Maximum shift of a host atom, outward shift of the neighbours and defect formation energy of point defects in crystals that contain indium

Listed are 16 point defects in crystals that contain indium with their maximum shift of a host atom, outward shift of the neighbours and defect formation energy, as calculated with PBEsol in VASP.

| crystal | crystal structure | defect | max. shift of a host atom (Å) | mean outward shift of neighbours (Å) | defect formation energy (eV) |
|---|---|---|---|---|---|
| In2CdSe4 | P-42m | In-on-Cd antisite, cell of 28 atoms | 0.042 | 0.0 | 0.71 |
| InAg3 | Cu3Au type | In vacancy, cell of 31 atoms | 0.053 | -0.1 | 0.99 |
| ScZnInO4 | R3m | Zn-on-Sc antisite, cell of 28 atoms | 0.069 | 0.0 | 6.34 |
| LiInO | P4/mmm | In-on-Li antisite, −1.5% biaxial strain in the (001) plane, cell of 24 atoms | 0.077 | 0.0 | 1.51 |
| In2SeS | Pmn2_1 | S-on-Se antisite, cell of 32 atoms | 0.083 | -0.1 | -0.12 |
| Al2GaInP4 | Pm | P-on-Ga antisite, cell of 32 atoms | 0.086 | 0.0 | 2.40 |
| Al5InN6 | Cm | N vacancy (site 3 of 6), cell of 35 atoms | 0.108 | 0.0 | 5.87 |
| In2Pd3PCl | R3m | Cl vacancy, cell of 27 atoms | 0.127 | -0.1 | 1.73 |
| GaIn4As2P3 | R3m | P-on-In antisite (site 1 of 4), cell of 30 atoms | 0.148 | -0.1 | 1.77 |
| AlInHgTe4 | I-4 | Al-on-In antisite, cell of 35 atoms | 0.162 | -0.2 | -0.24 |
| GaIn3N4 | P-43m | In-on-Ga antisite, cell of 32 atoms | 0.170 | 0.2 | 1.06 |
| GaInCu2O4 | P-3m1 | In vacancy, cell of 31 atoms | 0.229 | 0.1 | 5.59 |
| GaInN2 | P-4m2 | Ga vacancy, cell of 31 atoms | 0.336 | 0.3 | 7.42 |
| Al2InN3 | P6_3mc | Al vacancy (site 1 of 2), cell of 35 atoms | 0.389 | 0.3 | 8.69 |
| InAlN2 | P3m1 | Al vacancy, cell of 35 atoms | 0.400 | 0.4 | 8.73 |
| MnInO3 | P6_3/mmc | Mn vacancy, cell of 29 atoms | 0.404 | 0.3 | 2.99 |

The Al vacancy in InAlN2 has the highest defect formation energy in the table, 8.73 eV. The lowest defect formation energy, -0.24 eV, belongs to the Al-on-In antisite in AlInHgTe4. A higher defect formation energy generally goes with a larger outward shift of the neighbours in this set. An exception: the defect formation energy of the P-on-In antisite in GaIn4As2P3 is higher than that of the In-on-Cd antisite in In2CdSe4 (1.77 eV against 0.71 eV), whereas its outward shift of the neighbours is smaller (-0.1 Å against 0.0 Å). The mean defect formation energy is 6.35 eV for the 5 crystals that contain nitrogen and 2.15 eV for the remainder. Only neutral defects are considered. Atoms are exchanged with the pure elements.